Lattice parameter a, density of states near the Fermi level and Fermi velocity of crystals of space group R-3m

This table covers 6 crystals of space group R-3m. Their lattice parameter a, density of states near the Fermi level and Fermi velocity were calculated with r2SCAN+D3(BJ)+SOC using the unnamed plane-wave code.

\begin{tabular}{lrrr}
\hline
crystal & a (Å) & DOS within 0.2 eV of the Fermi level (states/eV per atom) & mean Fermi velocity (×10⁵ m/s) \\
\hline
Ta2C & 3.096 & 0.48 & 3.516 \\
LuZrN2 & 3.265 & 0.23 & 8.435 \\
Hf2C & 3.271 & 0.59 & 3.847 \\
YZrN2 & 3.313 & 0.23 & 8.467 \\
Zr2C & 3.325 & 0.54 & 3.964 \\
LaZrN2 & 3.371 & 0.26 & 7.442 \\
\hline
\end{tabular}

In this set the Fermi velocity is highest for YZrN2 (8.467 ×10⁵ m/s) and lowest for Ta2C (3.516 ×10⁵ m/s). A higher Fermi velocity goes, on the whole, with a lower density of states near the Fermi level. Against the trend, Hf2C combines a higher Fermi velocity than Ta2C (3.847 ×10⁵ m/s versus 3.516 ×10⁵ m/s) with a higher density of states near the Fermi level (0.59 states/eV per atom versus 0.48 states/eV per atom). Averaged over the 3 crystals that contain carbon, the Fermi velocity is 3.776 ×10⁵ m/s, against 8.115 ×10⁵ m/s for the rest.